# Calculated longitudinal speed of sound, mean nearest-neighbour distance and transverse speed of sound of crystals that contain lead

The table below gives the longitudinal speed of sound, mean nearest-neighbour distance and transverse speed of sound of 8 crystals that contain lead, as calculated with optB88-vdW in CP2K.

```
crystal          structure  longitudinal speed of sound (km/s)  mean nearest-neighbour distance (Å)  transverse speed of sound (km/s)
PbTiO3    cubic perovskite                                6.14                                 2.15                               3.4
SnPbO3    cubic perovskite                                5.28                                 2.24                               3.0
CdPbAs2              I-42d                                3.21                                 2.72                               1.6
Cd3PbSe4             Pm-3m                                3.63                                 2.95                               2.0
CdPbSe2             P4/mmm                                3.41                                 3.02                               1.9
CdPb3Se4             Pm-3m                                3.30                                 3.09                               1.8
SnPb3Te4             Pm-3m                                3.08                                 3.30                               1.8
YPb3            Cu3Au type                                2.37                                 3.49                               0.8
```

The longitudinal speed of sound and the mean nearest-neighbour distance broadly run in opposite directions: the crystals with a higher longitudinal speed of sound mostly have a smaller mean nearest-neighbour distance. An exception is seen with CdPbSe2 and CdPbAs2: CdPbSe2 has the higher longitudinal speed of sound (3.41 km/s against 3.21 km/s), yet its mean nearest-neighbour distance (3.02 Å) is larger than that of CdPbAs2 (2.72 Å).